Here we list Poisson's ratio and elastic constant C33 for 11 crystals that contain tin. The calculations used rigid-ion Morse and were run in LAMMPS 22 Jul 2025.

```
crystal     structure  Poisson's ratio  C33 (GPa)
Sr2ZrSnO6      P4/mmm            0.259        349
Sr3TiSnO7        I4mm            0.276        221
Sr3Zr2SnO9     P4/mmm            0.260        358
Ba3Zr2SnO9     P4/mmm            0.254        334
SnO2         P4_2/mnm            0.269        422
MnZnSn2O6          R3            0.307        202
SrZnSn2O6      P4/mmm            0.261        295
CoSnO3            R3c            0.268        293
Sr2ZrSnO6        P4mm            0.257        339
Mg2TiSnO6          R3            0.296        241
NiSnO3            R3c            0.273        310
```

- Sorting by elastic constant C33 roughly reverses the order by Poisson's ratio. Crystals with a higher elastic constant C33 mostly have a lower Poisson's ratio.
- The trend does not hold for SnO2 and Ba3Zr2SnO9. Elastic constant C33: 422 GPa for SnO2, 334 GPa for Ba3Zr2SnO9. Poisson's ratio: 0.269 for SnO2, 0.254 for Ba3Zr2SnO9. So SnO2 has the higher elastic constant C33, but its Poisson's ratio is higher.
- Among these crystals, the Poisson's ratio of MnZnSn2O6 is highest, at 0.307. The Poisson's ratio of Ba3Zr2SnO9 is lowest, at 0.254.